Crystals that contain zirconium: mean nearest-neighbour distance and density

Table below has 14 crystals that contain zirconium. Columns: mean nearest-neighbour distance and density. All values calculated with MACE-MPA-0 in MACE.

<table>
<tr><th>crystal</th><th>mean nearest-neighbour distance (Å)</th><th>density (g/cm³)</th></tr>
<tr><td>Na2ZrAlBO6 (R3m)</td><td>1.792</td><td>3.1</td></tr>
<tr><td>Zr2Si2SO7 (Cm)</td><td>1.763</td><td>4.2</td></tr>
<tr><td>ZrTiO4 (I-4m2)</td><td>2.014</td><td>4.2</td></tr>
<tr><td>ZrSiC2 (Pmm2)</td><td>1.820</td><td>4.9</td></tr>
<tr><td>ZrHfS4 (P2_1/m)</td><td>2.576</td><td>5.4</td></tr>
<tr><td>ZrTiN (Pmn2_1)</td><td>2.149</td><td>5.9</td></tr>
<tr><td>Zr2HfTiO8 (C2/m)</td><td>2.035</td><td>5.9</td></tr>
<tr><td>Sr3ZrHfRuO9 (P3m1)</td><td>2.197</td><td>6.2</td></tr>
<tr><td>SrZr3Pb2O9 (Amm2)</td><td>2.138</td><td>6.7</td></tr>
<tr><td>ZrTi2PbO6 (P4/mmm)</td><td>2.108</td><td>6.8</td></tr>
<tr><td>Ba4ZrHf3S2O10 (P4mm)</td><td>2.299</td><td>6.9</td></tr>
<tr><td>ZrRuSi2Ge2 (C2)</td><td>2.639</td><td>7.0</td></tr>
<tr><td>ZrHf3Si4 (Pmm2)</td><td>2.713</td><td>8.6</td></tr>
<tr><td>Zr3HfN4 (P-3m1)</td><td>2.289</td><td>8.7</td></tr>
</table>

Mean nearest-neighbour distance and density tend to rise together here. There are exceptions. One case that does not fit: ZrHfS4 against ZrTi2PbO6. The mean nearest-neighbour distance of ZrHfS4 is larger (2.576 Å against 2.108 Å). Its density is lower (5.4 g/cm³ against 6.8 g/cm³). For mean nearest-neighbour distance, ZrHf3Si4 is at the top with 2.713 Å and Zr2Si2SO7 at the bottom with 1.763 Å.